# Minimum direct gap, electron affinity and ionisation energy of films with (111) faces

This table holds minimum direct gap, electron affinity and ionisation energy for 9 films with (111) faces, each obtained from r2SCAN calculations run in GPAW. Before the calculations, each structure was relaxed using PBEsol.

| crystal | crystal structure | film | minimum direct gap (eV) | electron affinity (eV) | ionisation energy (eV) |
|---|---|---|---|---|---|
| Si(111) | diamond | 9.4 Å, H-capped | 2.2 | 3.639 | 5.0 |
| Si4H(111) | – | 13 Å, H-capped, H at the surface | 2.1 | 3.726 | 4.9 |
| Li3As(111) | Cu3Au type | 4.5 Å | 1.0 | 4.050 | 4.2 |
| LaB6(111) | Pm-3m | 4.8 Å | 0.5 | 3.794 | 4.1 |
| Mg2Sn(111) | antifluorite | 15.6 Å | 1.4 | 2.881 | 3.4 |
| PbF2(111) | fluorite | 17.0 Å | 4.7 | 2.139 | 6.8 |
| Si4Br(111) | – | 13 Å, H-capped, Br at the surface | 1.9 | 4.518 | 5.5 |
| Li2O(111) | antifluorite | 7.9 Å | 3.4 | 0.723 | 4.1 |
| Ge(111) | diamond | 6.6 Å, H-capped | 1.0 | 3.796 | 4.8 |

A larger electron affinity tends to go with a smaller minimum direct gap in this set. Compare Si4Br(111) with LaB6(111): electron affinity 4.518 eV and 3.794 eV, minimum direct gap 1.9 eV and 0.5 eV. Here the larger electron affinity comes with the larger minimum direct gap. The same holds for Si4H(111) and Mg2Sn(111). With 3.726 eV, Si4H(111) has a larger electron affinity than Mg2Sn(111) at 2.881 eV, but its minimum direct gap of 2.1 eV is larger than the value of 1.4 eV found for Mg2Sn(111). The electron affinity ranges from 0.723 eV for Li2O(111) to 4.518 eV for Si4Br(111). Averaged over the 3 crystals that contain silicon, the electron affinity is 3.961 eV. The remaining entries average 2.897 eV.